**Table: density and band gap for crystals of space group P4mm that contain phosphorus**

The following table gives the density and band gap of 8 crystals of space group P4mm that contain phosphorus. Every value in it was calculated with r2SCAN in VASP 6.6.1.

| crystal | density (g/cm³) | band gap (eV) |
|---|---|---|
| K2Mg2SbP | 2.727 | 1.66 |
| Na2Mg2SbP | 2.828 | 1.33 |
| Rb2Mg2SbP | 3.391 | 1.55 |
| Cs2Mg2SbP | 3.946 | 1.32 |
| Zn2PbSbP | 6.400 | 0.00 |
| Sr2Pd4SbAs2P | 7.400 | 0.00 |
| TaVSi2AsP | 7.413 | 0.00 |
| Ru4BiP | 11.168 | 0.00 |

On the whole, crystals with a larger band gap have a lower density, though the rule is not strict. Not every pair fits. For Rb2Mg2SbP and Na2Mg2SbP the band gap is 1.55 eV and 1.33 eV, the density 3.391 g/cm³ and 2.828 g/cm³, so Rb2Mg2SbP has the higher density in spite of its larger band gap. Among the 4 crystals that contain magnesium, the band gap averages 1.47 eV. Among the others it averages 0.00 eV.